The following table reports calculated mean nearest-neighbour distance and density of states near the Fermi level for 11 crystals of space group I4mm. The calculations were made with LDA, and GPAW 26.7.0 was used throughout.

```
crystal	mean nearest-neighbour distance (Å)	DOS within 0.2 eV of the Fermi level (states/eV per atom)
MoSiGe	2.600	0.13
WSiGe	2.610	0.16
Cu2AuPdSn2	2.624	0.29
LaIrGe3	2.561	0.29
SrPtGe3	2.625	0.32
TiTaNbC3	2.148	0.32
TaNbWC3	2.167	0.38
TaNbMoC3	2.166	0.38
TaNbVC3	2.112	0.41
TiNiCu	2.492	0.47
TaNbCrC3	2.080	0.52
```

Taken as a whole, the table shows a lower density of states near the Fermi level for crystals whose mean nearest-neighbour distance is larger. An exception is found in SrPtGe3 and MoSiGe. The mean nearest-neighbour distance of SrPtGe3 is larger (2.625 Å against 2.600 Å), but its density of states near the Fermi level, at 0.32 states/eV per atom, is higher than that of MoSiGe, at 0.13 states/eV per atom. In the series TaNbCrC3 2.080 Å, TaNbMoC3 2.166 Å, TaNbWC3 2.167 Å, only one element changes, descending one group of the periodic table, and the mean nearest-neighbour distance increases at each step.